For 19 crystals of space group Cm we calculated the volume per atom and formation energy with r2SCAN, using VASP 6.6.1, and collected the results in the table below. Keep in mind that the mean atomic mass is fixed by the formula alone and is not a calculated result.

```
crystal       mean atomic mass (u)  volume per atom (Å³)  formation energy (eV/atom)
In4NiAg6Au                     114                  18.2                     −0.0352
Ge6SnPbTe8                     111                  29.6                     −0.1097
In4BiSbP2                      106                  31.0                     −0.1838
SiGePb                         103                  27.1                      0.2404
TaWMoP3                         92                  14.9                     −0.6894
Ga2In2SbAs3                     89                  27.2                     −0.3021
Ta3NbO5                         80                  11.8                     −2.0954
Zn3CdTeSeS2                     72                  23.9                     −0.7475
Si2Ge9Sn                        69                  23.2                      0.0524
In6PN5                          66                  17.1                     −0.0731
AlGa3InAs3P2                    64                  22.8                     −0.4865
Hf2Ti2CN3                       63                  10.8                     −1.7812
LuScTa2O8                       59                  14.3                     −3.4719
Si3Ge7C2                        51                  18.1                      0.3817
Ga4P3N                          48                  18.0                     −0.2563
Al4GaIn3N8                      40                  12.4                     −0.8668
HfAl2MoO8                       38                  11.9                     −3.0025
MgCu7O8                         37                  11.3                     −0.8245
Mg5CdO6                         27                  12.5                     −2.6138
```

As a rule, the volume per atom is larger where the mean atomic mass is higher. This is a tendency, not a strict law. Ta3NbO5 and Si3Ge7C2 are an example where the tendency fails: the mean atomic mass of Ta3NbO5 is higher (80 u against 51 u), and still its volume per atom, 11.8 Å³, is smaller than the 18.1 Å³ found for Si3Ge7C2.